For 9 point defects in crystals that contain hafnium, the outward shift of the neighbours and maximum shift of a host atom were calculated with r2SCAN using the unnamed code, and the results are collected in the table below.

```
crystal,crystal structure,defect,mean outward shift of neighbours (Å),max. shift of a host atom (Å)
ScHfTaO6,P4_2nm,"Ta vacancy, cell of 35 atoms",0.27,0.853
Zr7HfN8,C2/m,"Zr vacancy (site 3 of 4), cell of 31 atoms",0.10,0.142
HfMoCN,P3m1,"Hf vacancy, cell of 35 atoms",0.08,0.098
CaMgHf2P4,P4/mmm,"Mg-on-Hf antisite, cell of 64 atoms",0.08,0.127
ZrHf3C4,Pmmm,"C vacancy (site 1 of 3), cell of 31 atoms",0.08,0.088
Zr2Hf3N5,R-3m,"Zr vacancy, cell of 29 atoms",0.08,0.101
Hf8C5,R-3m,"C vacancy (site 3 of 3), cell of 25 atoms",0.06,0.061
ZrHf3Si4Se2S2,I4mm,"Se-on-S antisite, cell of 48 atoms",0.04,0.037
Zr3HfC4,Pm-3m,"Zr-on-Hf antisite, cell of 32 atoms",0.01,0.014
```

The maximum shift of a host atom and the outward shift of the neighbours broadly move together: crystals with a larger maximum shift of a host atom mostly show a larger outward shift of the neighbours. The Ta vacancy in ScHfTaO6 tops the table for outward shift of the neighbours with 0.27 Å, while the Zr-on-Hf antisite in Zr3HfC4 comes last with 0.01 Å.